Using Quantum ESPRESSO at the PBE level, we have calculated the surface energy, density of states near the Fermi level and work function of 9 films with (010) faces that contain molybdenum, and the table below sets them side by side.

```
crystal         crystal structure    film  surface energy (J/m²)  DOS within 0.2 eV of the Fermi level (states/eV per atom)  work function (eV)
TaMo4(010)                   Fmmm   6.8 Å                    2.8                                                      0.953                4.71
W5Mo(010)                    Cmmm   6.8 Å                    3.3                                                      0.941                4.85
W4Mo(010)                    Fmmm   9.0 Å                    3.2                                                      0.811                4.80
W3MoSi8(010)                 Immm  11.8 Å                    2.5                                                      0.458                4.46
Ta2WMoSi8(010)               Cmm2   8.0 Å                    2.1                                                      0.492                4.30
W2MoSi6(010)                 Fmmm   7.9 Å                    2.4                                                      0.591                4.48
Al2Mo(010)                   Cmmm  18.2 Å                    1.9                                                      0.827                4.30
W3Mo2(010)                   Fmmm   6.7 Å                    3.2                                                      0.985                4.80
HfMo(010)                    Cmmm  14.7 Å                    1.6                                                      1.067                4.01
```

In the table, W5Mo(010) has the largest work function and HfMo(010) the smallest, with values of 4.85 eV and 4.01 eV respectively. In most cases, a crystal with a larger work function also has a higher surface energy, though this should be read as a tendency rather than a strict rule. Looking closely, W2MoSi6(010) and W3MoSi8(010) do not fit the pattern. The work function is 4.48 eV for W2MoSi6(010) and 4.46 eV for W3MoSi8(010), while the surface energy is 2.4 J/m² for W2MoSi6(010) and 2.5 J/m² for W3MoSi8(010), so the surface energy of W2MoSi6(010) is lower. For the 6 crystals that contain tungsten, the mean work function is 4.62 eV, and for all the others it is 4.34 eV.